Each row is one of 8 crystals of space group P4/mmm, with its calculated density and formation energy. The method was LDA, and the program was VASP.

```
crystal    density (g/cm³)  formation energy (eV/atom)
ZnGa                   7.1                        0.09
In2Ni8Se               9.6                       -0.14
Ta2VMoSi8              7.5                       -0.50
ScSn2BiO6              7.1                       -1.78
ReMoO6                 5.9                       -2.12
WMoO6                  5.8                       -2.35
CsCeO2                 6.0                       -2.57
La2ScTiO6              6.4                       -3.68
```

In2Ni8Se has the highest density in the table, 9.6 g/cm³. WMoO6 has the lowest density, 5.8 g/cm³. Crystals with a higher formation energy tend to have a higher density. Compare ReMoO6 with La2ScTiO6. The formation energy is -2.12 eV/atom for ReMoO6 and -3.68 eV/atom for La2ScTiO6. The density is 5.9 g/cm³ and 6.4 g/cm³. So ReMoO6 has the higher formation energy and yet the lower density. Split the table. The 5 crystals that contain oxygen average 6.2 g/cm³ in density, the remaining ones 8.1 g/cm³.